For 16 crystals that contain gallium, the table gives the density and volume per atom that PET-OMat-S calculations in UPET yield. We take the mean atomic mass from the chemical formula. No calculation is needed for it.

```json
[
  {"crystal": "MnGa4FeO8 (F-43m)", "mean atomic mass (u)": 36.98, "density (g/cm³)": 5.483, "volume per atom (Å³)": 11.2},
  {"crystal": "Ga3InN4 (Amm2)", "mean atomic mass (u)": 47.50, "density (g/cm³)": 6.154, "volume per atom (Å³)": 12.8},
  {"crystal": "Ga3In4N7 (R3m)", "mean atomic mass (u)": 54.75, "density (g/cm³)": 6.390, "volume per atom (Å³)": 14.2},
  {"crystal": "AlGa4InAs5P (Cm)", "mean atomic mass (u)": 68.86, "density (g/cm³)": 4.729, "volume per atom (Å³)": 24.2},
  {"crystal": "AlGa5As6 (P3m1)", "mean atomic mass (u)": 68.76, "density (g/cm³)": 4.803, "volume per atom (Å³)": 23.8},
  {"crystal": "GaPt (Amm2)", "mean atomic mass (u)": 132.40, "density (g/cm³)": 12.598, "volume per atom (Å³)": 17.5},
  {"crystal": "GaInSbP (R3m)", "mean atomic mass (u)": 84.32, "density (g/cm³)": 4.947, "volume per atom (Å³)": 28.3},
  {"crystal": "Ga2Fe9Si (I4/mmm)", "mean atomic mass (u)": 55.84, "density (g/cm³)": 8.053, "volume per atom (Å³)": 11.5},
  {"crystal": "GaB2SbN2 (P3m1)", "mean atomic mass (u)": 40.19, "density (g/cm³)": 5.574, "volume per atom (Å³)": 12.0},
  {"crystal": "Ga3AsP2 (P3m1)", "mean atomic mass (u)": 57.67, "density (g/cm³)": 4.391, "volume per atom (Å³)": 21.8},
  {"crystal": "Ga3BiSbP (P3m1)", "mean atomic mass (u)": 95.15, "density (g/cm³)": 5.633, "volume per atom (Å³)": 28.1},
  {"crystal": "Y4Ga3BN8 (Pm)", "mean atomic mass (u)": 42.98, "density (g/cm³)": 4.813, "volume per atom (Å³)": 14.8},
  {"crystal": "AlGaAsP (R3m)", "mean atomic mass (u)": 50.65, "density (g/cm³)": 3.783, "volume per atom (Å³)": 22.2},
  {"crystal": "Al3GaB2N6 (P31m)", "mean atomic mass (u)": 21.36, "density (g/cm³)": 3.900, "volume per atom (Å³)": 9.1},
  {"crystal": "TiZnGa2 (P4/mmm)", "mean atomic mass (u)": 63.17, "density (g/cm³)": 6.823, "volume per atom (Å³)": 15.4},
  {"crystal": "Cr3GaN (Pm-3m)", "mean atomic mass (u)": 47.94, "density (g/cm³)": 7.104, "volume per atom (Å³)": 11.2}
]
```

In most cases, a crystal with a higher mean atomic mass also shows a larger volume per atom. The tendency does not hold for Ga2Fe9Si and Y4Ga3BN8. Although Ga2Fe9Si has a higher mean atomic mass (55.84 u against 42.98 u), its volume per atom is smaller than that of Y4Ga3BN8 (11.5 Å³ against 14.8 Å³). Compare GaPt with AlGa4InAs5P as well. Here the higher mean atomic mass belongs to GaPt (132.40 u, while AlGa4InAs5P has 68.86 u), and still GaPt shows a smaller volume per atom, namely 17.5 Å³ against 24.2 Å³. The 5 crystals that contain phosphorus have a mean volume per atom of 24.9 Å³, the others a mean of 14.0 Å³.